## Effective hole mass and lattice parameter a of crystals of space group P3m1

Below, 7 crystals of space group P3m1 with their effective hole mass and lattice parameter a, each value calculated at the vdW-DF-C09 level in SIESTA.

| crystal | hole mass (mₑ) | a (Å) |
|---|---|---|
| ScGe2SbTe5 | 0.086 | 4.2100 |
| Al3As2P | 0.268 | 3.9952 |
| Cd2SeS | 0.302 | 4.2403 |
| Al4Te2SeS | 0.319 | 3.8875 |
| ScGe2SbSe5 | 0.406 | 3.9609 |
| ScGe2SbS5 | 0.559 | 3.8025 |
| W2Se3S | 0.786 | 3.2627 |

The largest effective hole mass in the table belongs to W2Se3S (0.786 mₑ), the smallest to ScGe2SbTe5 (0.086 mₑ). There is an inverse tendency between lattice parameter a and effective hole mass. Where the lattice parameter a is larger, the effective hole mass is mostly smaller.

Compare Cd2SeS with ScGe2SbTe5: lattice parameter a 4.2403 Å against 4.2100 Å, so Cd2SeS has the larger lattice parameter a. Its effective hole mass, 0.302 mₑ, is still larger than the 0.086 mₑ of ScGe2SbTe5. 4 of the crystals contain sulfur. Their mean effective hole mass is 0.492 mₑ, compared with 0.253 mₑ for the rest.